The gap between filled and empty levels and maximum atomic spin moment of point defects in crystals that contain nitrogen

For 9 point defects in crystals that contain nitrogen, the gap between filled and empty levels and maximum atomic spin moment were calculated with HSEsol, using VASP. The table collects the results. The structures used here come from an earlier relaxation with r2SCAN.

| crystal | crystal structure | defect | gap between filled and empty levels (eV) | max. spin moment of an atom (μB) |
|---|---|---|---|---|
| BN | – | 25% Si, sheet | 1.95 | 0.3 |
| Si3Ge2SnN8 | C2 | Ga-doped, cell of 28 atoms | 1.13 | 0.5 |
| MgSnN2 | R3m | Mg-on-Sn antisite, cell of 28 atoms | 0.57 | 0.9 |
| Hf3N4 | I-43d | N interstitial, cell of 29 atoms | 0.50 | 0.3 |
| MgSiN2 | I-42d | Sb-doped, cell of 40 atoms | 0.45 | 0.3 |
| GaAl3N4 | Cm | Cd-doped, cell of 32 atoms | 0.24 | 0.3 |
| Cu3N | ReO3 type | 11.1% Si | 0.22 | 0.2 |
| HfGe5N8 | I-4 | Al-doped, cell of 28 atoms | 0.00 | 0.1 |
| Si3Sn3N8 | Pm | Al-doped, cell of 28 atoms | 0.00 | 0.2 |

In general, the maximum atomic spin moment is larger where the gap between filled and empty levels is larger, though not in every case. BN with 25% Si and the Mg-on-Sn antisite in MgSnN2 go against the tendency. With 1.95 eV against 0.57 eV, the gap between filled and empty levels of BN with 25% Si is larger, while its maximum atomic spin moment, 0.3 μB, is smaller than that of the Mg-on-Sn antisite in MgSnN2, 0.9 μB.